## Crystals of three elements and their computed mean nearest-neighbour distance, minimum optical phonon frequency, elastic constant C12 and elastic constant C13

I calculated the mean nearest-neighbour distance, minimum optical phonon frequency, elastic constant C12 and elastic constant C13 of 12 crystals of three elements with PET-MAD-S 1.6+D3(BJ), using UPET, and put the results in the table below.

```
crystal   structure  mean nearest-neighbour distance (Å)  min. optical phonon at Γ (cm⁻¹)  C12 (GPa)  C13 (GPa)
Al2PN          P3m1                               2.0149                               91       69.3       91.0
KCoO2          R-3m                               2.1082                              142       76.8       67.2
CaMoN2     P6_3/mmc                               2.1949                              118      153.6       87.1
NaYF4          R-3m                               2.2513                              117       47.3       27.8
MoAsF           R3m                               2.2924                              184       48.5       17.4
Al4Se3S       P-6m2                               2.4118                               15       29.3        9.3
Ru4Ge3Sn         R3                               2.4726                              102      110.6      102.0
Zn3Te2S       I-4m2                               2.4987                               56       24.7       44.4
Li3BiSe3        R3c                               2.5391                               49       21.7       11.9
SnSeS          P3m1                               2.6280                              141       41.9       14.5
NaLiSe       P4/nmm                               2.7018                              108       19.6       17.2
Li3BiTe3        R3c                               2.7518                               24       16.1       11.3
```

In general, the elastic constant C12 goes down as the mean nearest-neighbour distance goes up. Where the mean nearest-neighbour distance is larger, the elastic constant C12 tends to be lower. It doesn't hold for every pair. For Ru4Ge3Sn I get a mean nearest-neighbour distance of 2.4726 Å and an elastic constant C12 of 110.6 GPa, for NaYF4 a mean nearest-neighbour distance of 2.2513 Å and an elastic constant C12 of 47.3 GPa, so Ru4Ge3Sn has the larger mean nearest-neighbour distance but its elastic constant C12 is higher. A further case is CaMoN2 against Al2PN. Although CaMoN2 has the larger mean nearest-neighbour distance (2.1949 Å vs. 2.0149 Å), the elastic constant C12 of CaMoN2 is higher than that of Al2PN, 153.6 GPa vs. 69.3 GPa. I get the highest elastic constant C12 for CaMoN2, 153.6 GPa, and the lowest elastic constant C12 for Li3BiTe3, 16.1 GPa.